**Calculated shear modulus and bulk modulus of crystals of space group P2/c**

The table summarizes MACE-MPA-0 results from MACE 0.3.16 for the shear modulus and bulk modulus of 12 crystals of space group P2/c.

| crystal | shear modulus (GPa) | bulk modulus (GPa) |
|---|---|---|
| SnPbP2 | 9.73 | 37.75 |
| SrLaSi4 | 33.87 | 67.87 |
| LaNbO4 | 49.78 | 126.72 |
| YNbO4 | 59.61 | 142.55 |
| ScNbO4 | 61.44 | 156.38 |
| ZrGeO4 | 31.11 | 157.50 |
| CoNiCu2 | 63.46 | 161.30 |
| TaInO4 | 65.05 | 163.99 |
| HfTaSi4 | 109.40 | 184.44 |
| Co8PdRu | 96.99 | 190.40 |
| HfWSi4 | 106.76 | 198.82 |
| ReMoB2 | 150.24 | 403.73 |

There is a general trend for the bulk modulus to be higher where the shear modulus is higher. Still, there are departures from the trend, such as LaNbO4 and ZrGeO4. Here LaNbO4 has the higher shear modulus, at 49.78 GPa against 31.11 GPa, while its bulk modulus is lower, at 126.72 GPa against 157.50 GPa. Down the group, the bulk modulus decreases step by step: ScNbO4 156.38 GPa, YNbO4 142.55 GPa, LaNbO4 126.72 GPa.